## Films with (100) faces that contain silicon, density of states near the Fermi level and mean nearest-neighbour distance

Table of density of states near the Fermi level and mean nearest-neighbour distance for 8 films with (100) faces that contain silicon. The calculations were done in GPAW with PBE.

```
crystal         crystal structure                    film  DOS within 0.2 eV of the Fermi level (states/eV per atom)  mean nearest-neighbour distance (Å)
NiSi(100)                    Pnma                   5.2 Å                                                       0.73                                 2.29
VCoSi(100)                   Pnma                   8.9 Å                                                       0.85                                 2.34
Zr9Si4C2(100)                   –  11 Å, C at the surface                                                       0.74                                 2.42
W2MoSi6(100)                 C2/m                   3.9 Å                                                       1.12                                 2.52
TaWSi4(100)                  C2/m                   4.0 Å                                                       0.84                                 2.55
WSi2(100)                  I4/mmm                   9.7 Å                                                       0.52                                 2.58
WMoSi2As2(100)                  –  8 Å, As at the surface                                                       0.75                                 2.63
BaY2Si3(100)                    –   8 Å, Y at the surface                                                       1.08                                 2.79
```

In this table, density of states near the Fermi level and mean nearest-neighbour distance don't show any clear relation.